## Computed effective electron mass, band gap and effective hole mass for a set of crystals of space group Cm

For 15 crystals of space group Cm, we report the effective electron mass, band gap and effective hole mass as obtained from calculations with LDA, run in CP2K 2026.2. The crystal structures used here had already been relaxed with PBEsol before these calculations were run. Unlike the other columns, the mean atomic mass is not calculated in these runs. It is derived from the formula alone.

```
crystal      electron mass (mₑ)  band gap (eV)  hole mass (mₑ)  mean atomic mass (u)
LaYSc2O6                  1.356          3.189            1.77                    41
Sc2Al2GaSb5               0.659          0.704            0.39                    82
CsRb3Se6                  0.518          0.590            1.38                    86
Sc3AlInN5                 0.502          1.063            0.59                    35
YScAl3N5                  0.417          1.298            0.58                    28
Sc5GaInN7                 0.403          0.668            0.65                    36
Al3Ga2BN6                 0.336          3.168            0.70                    26
Y3Sc2GaN6                 0.225          0.306            0.48                    43
ScGa3In2N6                0.168          1.165            0.43                    47
MgZn6CdO8                 0.139          0.711            0.43                    41
AlGaIn3N5                 0.110          0.389            0.66                    51
MgZn3Cd2O6                0.103          0.365            0.30                    45
Al5In2Sb6As               0.063          0.561            0.13                    84
Ga3InAsP3                 0.062          0.765            0.13                    61
AlGa5As6                  0.023          0.361            0.06                    69
```

The effective electron mass ranges from 0.023 mₑ for AlGa5As6 up to 1.356 mₑ for LaYSc2O6. As a rule, though not without exceptions, the crystals whose effective hole mass is larger are also those whose effective electron mass is larger. One departure from this trend is AlGaIn3N5: its effective hole mass of 0.66 mₑ is larger than that of Sc2Al2GaSb5 (0.39 mₑ), yet its effective electron mass, 0.110 mₑ, is smaller than the 0.659 mₑ of Sc2Al2GaSb5. Not every crystal here is known to be makeable, since calculations of this kind do not settle that question, and some exist only on paper.